### Crystals of space group P4/mmm: refractive index, static permittivity, mean nearest-neighbour distance and band gap

Using VASP 6.6.1 with PBE, we computed the refractive index, static permittivity, mean nearest-neighbour distance and band gap of 12 crystals of space group P4/mmm. The table gives the values.

| crystal | long-wavelength refractive index | static relative permittivity | mean nearest-neighbour distance (Å) | band gap (eV) |
|---|---|---|---|---|
| CeHfO4 | 2.589 | 53.79 | 2.251 | 1.829 |
| MgZnO2 | 2.076 | 17.68 | 2.145 | 1.433 |
| LiMg6GaO8 | 1.853 | 15.99 | 2.042 | 2.435 |
| KTlCl2 | 1.800 | 14.63 | 3.223 | 2.882 |
| BaSrTe2 | 2.439 | 13.43 | 3.454 | 1.689 |
| NaAgCl2 | 1.926 | 11.50 | 2.812 | 1.359 |
| CsKCl2 | 1.523 | 11.25 | 3.398 | 4.584 |
| BaCaF4 | 1.524 | 10.59 | 2.495 | 6.254 |
| Cs2BrCl | 1.685 | 9.88 | 3.704 | 4.469 |
| RbKH2 | 1.663 | 9.88 | 2.943 | 2.853 |
| SrCaF4 | 1.496 | 8.47 | 2.437 | 6.770 |
| K2PtCl4 | 1.633 | 5.68 | 2.603 | 1.812 |

There was a general trend in the table for the refractive index to be higher when the static permittivity was higher. An exception to this was found in CsKCl2 compared with Cs2BrCl: 11.25 against 9.88 for the static permittivity, which is higher for CsKCl2, but 1.523 against 1.685 for the refractive index, which is lower for CsKCl2.

We saw the same kind of deviation for LiMg6GaO8 and BaSrTe2. Here LiMg6GaO8 showed the higher static permittivity (15.99, compared with 13.43 for BaSrTe2), but the refractive index computed for LiMg6GaO8, 1.853, was lower than the 2.439 computed for BaSrTe2. The 3 crystals that contain oxygen had a mean static permittivity of 29.15, the others one of 10.59. At the top of the range for static permittivity was CeHfO4 with 53.79. At the bottom was K2PtCl4 with 5.68.